Computed work function and surface energy across films with (11-20) faces

I run PBEsol calculations in VASP 6.6.1 for 12 films with (11-20) faces, and the table shows the resulting work function and surface energy.

<table>
<tr><th>crystal</th><th>crystal structure</th><th>film</th><th>work function (eV)</th><th>surface energy (J/m²)</th></tr>
<tr><td>ZnGeAs2(11-20)</td><td>R3m</td><td>6.0 Å</td><td>5.14</td><td>0.6</td></tr>
<tr><td>NiSi2(11-20)</td><td>P-3m1</td><td>7.1 Å</td><td>4.59</td><td>1.3</td></tr>
<tr><td>Fe2Si(11-20)</td><td>P-3m1</td><td>3.9 Å</td><td>4.80</td><td>2.3</td></tr>
<tr><td>SiC(11-20)</td><td>R3m</td><td>7.7 Å</td><td>4.90</td><td>2.9</td></tr>
<tr><td>CrFeTe2(11-20)</td><td>P-3m1</td><td>6.0 Å</td><td>4.43</td><td>0.9</td></tr>
<tr><td>AlCu(11-20)</td><td>WC type</td><td>9.7 Å</td><td>4.13</td><td>1.3</td></tr>
<tr><td>CoNi(11-20)</td><td>WC type</td><td>4.9 Å</td><td>4.56</td><td>2.9</td></tr>
<tr><td>Ba2AuPtAs2(11-20)</td><td>P-6m2</td><td>4.4 Å</td><td>3.30</td><td>0.7</td></tr>
<tr><td>MgGeN2(11-20)</td><td>R-3m</td><td>4.4 Å</td><td>4.25</td><td>2.4</td></tr>
<tr><td>RhRu(11-20)</td><td>R-3m</td><td>4.0 Å</td><td>4.56</td><td>3.0</td></tr>
<tr><td>Zr2Hf2CN3(11-20)</td><td>P-3m1</td><td>4.7 Å</td><td>3.65</td><td>3.0</td></tr>
<tr><td>BeGeAs2(11-20)</td><td>P3m1</td><td>5.7 Å</td><td>5.33</td><td>0.8</td></tr>
</table>

Here the surface energy and the work function seem unrelated, at least in any way the table makes clear. The work function ranges from 3.30 eV for Ba2AuPtAs2(11-20) up to 5.33 eV for BeGeAs2(11-20). The mean work function is 4.91 eV among the crystals that contain germanium (there are 3) and 4.32 eV among the others. NiSi2(11-20) has a surface energy of 1.3 J/m² and CoNi(11-20) one of 2.9 J/m², although their work function is almost the same (4.59 eV and 4.56 eV).